## Results for crystals that contain germanium: basal-plane lattice thermal conductivity at 300 K, density and mean nearest-neighbour distance

The table lists the basal-plane lattice thermal conductivity at 300 K, density and mean nearest-neighbour distance of 11 crystals that contain germanium, calculated with PET-OMat-S+D3(BJ) in UPET. The column for mean atomic mass is derived from the formula of each crystal and involves no calculation.

| crystal | structure | basal-plane lattice thermal conductivity at 300 K (W/(m K)) | mean atomic mass (u) | density (g/cm³) | mean nearest-neighbour distance (Å) |
|---|---|---|---|---|---|
| LiGeBS4 | I-4 | 7.38 | 31 | 2.80 | 2.035 |
| LiGeBO4 | I-4 | 19.84 | 22 | 3.64 | 1.594 |
| LiGeBSe4 | I-4 | 4.11 | 58 | 4.39 | 2.178 |
| TiGeO4 | I4_1/a | 5.67 | 31 | 5.32 | 1.823 |
| GeO2 | I4_1/amd | 28.81 | 35 | 5.44 | 1.886 |
| MgCu2GeTe4 | I-42m | 4.09 | 92 | 5.48 | 2.591 |
| ZrGeO4 | I4_1/a | 12.82 | 38 | 5.96 | 1.848 |
| ZnCu2GeTe4 | I-42m | 8.39 | 97 | 6.02 | 2.564 |
| CdCu2GeTe4 | I-42m | 3.45 | 103 | 6.06 | 2.597 |
| Cu2HgGeTe4 | I-42m | 2.24 | 114 | 6.70 | 2.597 |
| HfGeO4 | I4_1/a | 11.88 | 53 | 8.40 | 1.845 |

GeO2 shows the highest basal-plane lattice thermal conductivity at 300 K in the table (28.81 W/(m K)). The lowest basal-plane lattice thermal conductivity at 300 K belongs to Cu2HgGeTe4 (2.24 W/(m K)). The basal-plane lattice thermal conductivity at 300 K mostly decreases as the mean nearest-neighbour distance increases, with some exceptions. One exception is GeO2 compared with TiGeO4. Its mean nearest-neighbour distance of 1.886 Å exceeds the 1.823 Å of TiGeO4, while its basal-plane lattice thermal conductivity at 300 K of 28.81 W/(m K) is higher than the 5.67 W/(m K) of TiGeO4. A mean basal-plane lattice thermal conductivity at 300 K of 15.80 W/(m K) is found for the 5 crystals that contain oxygen. The other crystals average 4.94 W/(m K). For LiGeBO4 19.84 W/(m K), LiGeBS4 7.38 W/(m K), LiGeBSe4 4.11 W/(m K), where only one element changes down a group, each step gives a smaller value of basal-plane lattice thermal conductivity at 300 K.